**Worked example on point defects in crystals that contain silicon: maximum shift of a host atom and outward shift of the neighbours**

The values in the table were not taken from experiment but calculated with PBEsol in VASP 6.6.1: they gave the maximum shift of a host atom and outward shift of the neighbours of 9 point defects in crystals that contain silicon.

\begin{tabular}{lrrrr}
\hline
crystal & crystal structure & defect & max. shift of a host atom (Å) & mean outward shift of neighbours (Å) \\
\hline
Si3GeSnC3 & P3m1 & C vacancy (site 1 of 3), −1.5\% biaxial strain in the (0001) plane, cell of 31 atoms & 1.27 & -0.27 \\
Ta2CoNiSi2 & R3m & Co vacancy, cell of 23 atoms & 0.41 & -0.13 \\
Li2TiSiO5 & P4/nmm & Si vacancy, cell of 35 atoms & 0.39 & -0.21 \\
Si5Ge7N16 & P1 & N vacancy (site 14 of 16), cell of 27 atoms & 0.26 & -0.08 \\
OsSi & R3 & Si-on-Os antisite (13-fold site), +1\% biaxial strain in the (111) plane, cell of 32 atoms & 0.22 & -0.02 \\
NbSi3C4 & P3m1 & Si-on-Nb antisite, cell of 32 atoms & 0.20 & -0.16 \\
SiSn3O8 & Immm & Sn vacancy (site 2 of 2), cell of 35 atoms & 0.18 & 0.06 \\
W4Si5Ge3 & Pm & Si vacancy (site 5 of 5), cell of 23 atoms & 0.18 & -0.03 \\
Pt10Si2SnPb & Pmmm & Pt vacancy (site 4 of 4), cell of 27 atoms & 0.16 & -0.06 \\
\hline
\end{tabular}

On the whole, the outward shift of the neighbours was smaller where the maximum shift of a host atom was larger. One exception was the N vacancy in Si5Ge7N16. Its maximum shift of a host atom of 0.26 Å was larger than the 0.20 Å of the Si-on-Nb antisite in NbSi3C4, but its outward shift of the neighbours of -0.08 Å was larger than the -0.16 Å of the Si-on-Nb antisite in NbSi3C4. Reading down the column, we found the largest outward shift of the neighbours for the Sn vacancy in SiSn3O8 (0.06 Å) and the smallest outward shift of the neighbours for the C vacancy in Si3GeSnC3 (-0.27 Å).